Calculations with PET-OMat-S in UPET provided the maximum shift of a host atom, defect formation energy and outward shift of the neighbours of 15 point defects in crystals that contain arsenic, which are listed in the table below.

```
crystal,crystal structure,defect,max. shift of a host atom (Å),defect formation energy (eV),mean outward shift of neighbours (Å)
In3AsP2,P3m1,"In-on-P antisite (site 2 of 2), cell of 24 atoms",0.216,2.11,0.19
LiCrAsBr,P3m1,"As vacancy, cell of 35 atoms",0.265,2.05,0.18
Al5As4P,I-4,"As-on-Al antisite (next to 3 As and 1 P), cell of 30 atoms",0.157,2.21,0.14
TiCu4As2P2,P4/mmm,"As-on-Ti antisite, cell of 36 atoms",0.089,3.36,0.06
Al5GaAs6,Cm,"Ga-on-Al antisite (site 2 of 5), cell of 36 atoms",0.011,0.31,0.01
MnCuAs,Pnma,"Cu-on-As antisite, cell of 24 atoms",0.161,0.50,-0.06
In6AsP5,C222,"P vacancy (site 1 of 3), cell of 23 atoms",0.415,2.10,-0.12
AlGa5As6,R3,"As vacancy (site 4 of 4), cell of 47 atoms",0.492,2.93,-0.15
Al4GaAs4P,R3m,"As vacancy (site 2 of 4), cell of 39 atoms",0.546,3.02,-0.15
GaB6As,C2,"B vacancy (site 11 of 12), cell of 31 atoms",1.118,1.68,-0.18
In3SbAsP,P3m1,"As vacancy, cell of 23 atoms",0.936,1.90,-0.18
SbAsTe2S,–,"Sb-on-Te antisite (3-fold site), sheet, cell of 35 atoms",0.513,0.06,-0.20
In4SbAsP2,R3m,"P vacancy (site 1 of 2), cell of 31 atoms",1.011,1.74,-0.21
Al3InSb2As2,Pmm2,"Al vacancy (site 3 of 3), cell of 31 atoms",0.426,2.58,-0.25
Ga6Sb2As3P,P3m1,"As vacancy (site 1 of 3), cell of 35 atoms",2.689,2.28,-0.67
```

- No clear trend connects the defect formation energy with the outward shift of the neighbours among these crystals.
- A mean defect formation energy of 2.34 eV is found for the 8 crystals that contain phosphorus, compared with 1.44 eV for the rest.
- Of all entries, the As-on-Ti antisite in TiCu4As2P2 shows the highest defect formation energy and the Sb-on-Te antisite in SbAsTe2S the lowest, with values of 3.36 eV and 0.06 eV.

The defect energies are for neutral defects, with atoms exchanged against the pure elements.